# Computed maximum atomic spin moment, density of states near the Fermi level and degree of spin polarisation near the Fermi level across a set of crystals that contain nickel

Using VASP 6.6.1, the maximum atomic spin moment, density of states near the Fermi level and degree of spin polarisation near the Fermi level of the 13 crystals that contain nickel collected in this table were computed with TPSS. For every crystal, the structure entering these calculations had first been relaxed with PBE. Unlike the other columns, the mean atomic mass comes from the formula alone, not from the calculations.

```
crystal      structure  max. spin moment of an atom (μB)  mean atomic mass (u)  DOS within 0.2 eV of the Fermi level (states/eV per atom)  degree of spin polarisation (%)
MnNi2Sn        Heusler                              3.65                  72.8                                                        0.6                               25
Fe2Ni2PdPt3       Pmm2                              3.19                 115.1                                                        0.8                               55
FeNi6Pt           Pmm2                              2.97                  75.4                                                        1.3                               73
FeCoNi2          F-43m                              2.73                  58.0                                                        1.1                               71
Fe3Ni5            Pmm2                              2.72                  57.6                                                        1.0                               65
Fe2Ni            P-3m1                              2.56                  56.8                                                        1.1                               69
Fe5NiGeSn         Amm2                              2.39                  66.2                                                        0.6                               10
Mn5NiGeSn         Amm2                              2.08                  65.6                                                        0.8                                4
Ni2Pd         P6_3/mmc                              0.83                  74.6                                                        1.8                               79
Ni5Pt             P2/m                              0.73                  81.4                                                        1.5                               74
Cd2Co3Ni3C2       P4mm                              0.69                  60.2                                                        0.7                               23
Al3Co2Ni         P-3m1                              0.61                  42.9                                                        0.3                               42
LaNi5           P6/mmm                              0.36                  72.1                                                        0.9                               42
```

Among these crystals, Ni2Pd has the highest degree of spin polarisation near the Fermi level, 79 %, and Mn5NiGeSn the lowest degree of spin polarisation near the Fermi level, 4 %. There is a general tendency for the density of states near the Fermi level to be higher where the degree of spin polarisation near the Fermi level is higher. Compared with Mn5NiGeSn, Al3Co2Ni has a higher degree of spin polarisation near the Fermi level (42 % vs. 4 %) and still a lower density of states near the Fermi level (0.3 states/eV per atom vs. 0.8 states/eV per atom), contrary to the trend. A mean degree of spin polarisation near the Fermi level of 13 % is found for the 3 entries that contain tin, while the remaining entries give 59 %.